Calculated electron affinity and ionisation energy for films with (001) faces

The table lists the electron affinity and ionisation energy of 15 films with (001) faces, calculated with PW91 in SIESTA. Geometries were taken from a prior relaxation with PBEsol.

```
crystal         crystal structure                    film  electron affinity (eV)  ionisation energy (eV)
MnO2(001)                    Pnma                   9.3 Å                     6.0                    6.41
SiGeO4(001)                  P2_1                   7.0 Å                     5.2                    7.99
OsSe2(001)                   Pa-3                  11.9 Å                     4.7                    4.80
MgGeO3(001)                  C2/c                  10.2 Å                     3.6                    6.17
YNbO4(001)                   P2/c                   7.9 Å                     3.6                    7.07
K3SbS4(001)                 I-43m                  15.3 Å                     3.3                    5.53
HfSO(001)                   P2_13                   5.7 Å                     3.1                    5.74
HfO2(001)                  P2_1/c                   7.8 Å                     2.8                    7.05
AlInSi2O7(001)                  –  9 Å, In at the surface                     2.8                    4.98
AlGaSi2O7(001)                  –  9 Å, Ga at the surface                     2.6                    6.81
ScN(001)                rock salt                   4.5 Å                     2.6                    3.08
LiAlO2(001)              P4_12_12                   4.7 Å                     2.6                    6.17
Al2Si2O7(001)                   –  9 Å, Al at the surface                     2.1                    6.99
NaClO4(001)                  Cmcm                  10.7 Å                     1.6                    7.34
ScAlSi2O7(001)                  –  9 Å, Sc at the surface                     0.4                    3.10
```

With 6.0 eV, MnO2(001) shows the largest electron affinity of the crystals listed, whereas ScAlSi2O7(001) shows the smallest electron affinity, 0.4 eV. Within the present data, the ionisation energy gives no clear indication of the electron affinity. The mean electron affinity is 2.1 eV among the 5 crystals that contain aluminium and 3.6 eV among the remainder.